Listed below are 6 films with (001) faces with their ionisation energy, band gap and electron affinity. The values were calculated in VASP at the PBEsol level.

```
crystal	crystal structure	film	ionisation energy (eV)	band gap (eV)	electron affinity (eV)
SnTe2(001)	Pa-3	7.5 Å	4.3	0.546	3.78
Ge(001)	diamond	9.9 Å, H-capped	4.7	1.050	3.66
BaFe2Se3(001)	Pnma	4.5 Å	4.7	0.179	4.57
Hf3V2O10(001)	–	8 Å, V at the surface	4.8	0.698	4.13
Si(001)	diamond	10.9 Å, H-capped	5.0	1.077	3.91
SrF2(001)	Pnma	11.1 Å	7.3	6.229	1.03
```

Crystals with a larger band gap mostly had a higher ionisation energy as well. The tendency did not hold for SnTe2(001) and BaFe2Se3(001). SnTe2(001) had a band gap of 0.546 eV and an ionisation energy of 4.3 eV, while BaFe2Se3(001) had 0.179 eV and 4.7 eV, so the larger band gap came with the lower ionisation energy. The calculated band gap was largest for SrF2(001) (6.229 eV) and smallest for BaFe2Se3(001) (0.179 eV).